Summary of band gap and formation energy in crystals that contain magnesium

This table covers 14 crystals that contain magnesium. Their band gap and formation energy were calculated in GPAW at the r2SCAN level. No calculation is needed for the mean atomic mass, which the formula fixes.

```
crystal,structure,mean atomic mass (u),band gap (eV),formation energy (eV/atom)
KMgBi,P4/nmm,90.8,1.0,-0.6313
CsMgCl3,R-3m,52.7,5.9,-2.2804
Mg2CuGe,F-43m,46.2,0.0,0.1221
MgHF,P4/nmm,14.8,2.0,-1.9070
MgZn3Cl8,Immm,42.0,3.7,-1.5035
CaMgNCl,I-4m2,28.5,2.0,-1.3171
MgB,P6_3/mmc,17.6,0.0,0.2534
BaMg2Ge2,I4/mmm,66.2,0.0,-0.5412
MgZnO2,Fd-3m,30.4,3.5,-2.2415
MgZnSe2,P3m1,61.9,2.2,-1.1410
Mg3Ti2ZnSi2O12,P1,24.1,3.9,-2.9057
MgZnSeS,P4/mmm,50.2,0.0,-1.0784
MgCdS2,R3m,50.2,2.4,-1.2414
Mg4ScAlO7,P6_3/mmc,21.6,4.3,-3.1326
```

Mean band gap: 3.9 eV for the 3 crystals that contain oxygen, 1.7 eV for the others. Crystals with a larger band gap tend to have a lower formation energy. Compare MgCdS2 and MgHF: MgCdS2 has the larger band gap, 2.4 eV against 2.0 eV, yet its formation energy of −1.2414 eV/atom is higher than the −1.9070 eV/atom found for MgHF.